We calculated the maximum gap near the Fermi level and maximum atomic spin moment of 9 gallium vacancies. The method was HSE06, and the program was VASP 6.6.1. The structures used here come from an earlier relaxation with PBE.

```
crystal	crystal structure	defect	max. gap near the Fermi level (eV)	max. spin moment of an atom (μB)
GaN	rock salt	Ga vacancy, cell of 31 atoms	0.9	0.22
GaS	–	Ga vacancy, sheet, cell of 35 atoms	2.1	0.18
Ga2Te2S	Cc	Ga vacancy (next to 1 S and 3 Te), cell of 39 atoms	0.9	0.20
GaInP2	Cm	Ga vacancy (site 1 of 3), cell of 35 atoms	1.0	0.30
GaInN2	P3m1	Ga vacancy (site 3 of 3), cell of 35 atoms	0.3	0.53
Ga5InP6	Cm	Ga vacancy (site 4 of 5), cell of 23 atoms	1.0	0.19
GaTe	–	Ga vacancy, sheet, cell of 35 atoms	1.0	0.17
GaSe	–	Ga vacancy, sheet, cell of 35 atoms	1.3	0.04
GaInS2	–	Ga vacancy, sheet, cell of 35 atoms	1.9	0.07
```

The Ga vacancy in GaInN2 has the largest maximum atomic spin moment in the table, 0.53 μB. The Ga vacancy in GaSe has the smallest, 0.04 μB. Crystals with a larger maximum gap near the Fermi level mostly have a smaller maximum atomic spin moment. There are exceptions. The Ga vacancy in GaSe and the Ga vacancy in GaS are a counterexample. With 2.1 eV against 1.3 eV, the Ga vacancy in GaS has the larger maximum gap near the Fermi level. But its maximum atomic spin moment is larger: 0.18 μB, against 0.04 μB for the Ga vacancy in GaSe. A further case does not fit either. For the Ga vacancy in GaInP2 the maximum gap near the Fermi level is 1.0 eV, and for the Ga vacancy in Ga2Te2S it is 0.9 eV. The maximum gap near the Fermi level of the Ga vacancy in GaInP2 is therefore larger. Its maximum atomic spin moment, however, is larger: 0.30 μB for the Ga vacancy in GaInP2 and 0.20 μB for the Ga vacancy in Ga2Te2S.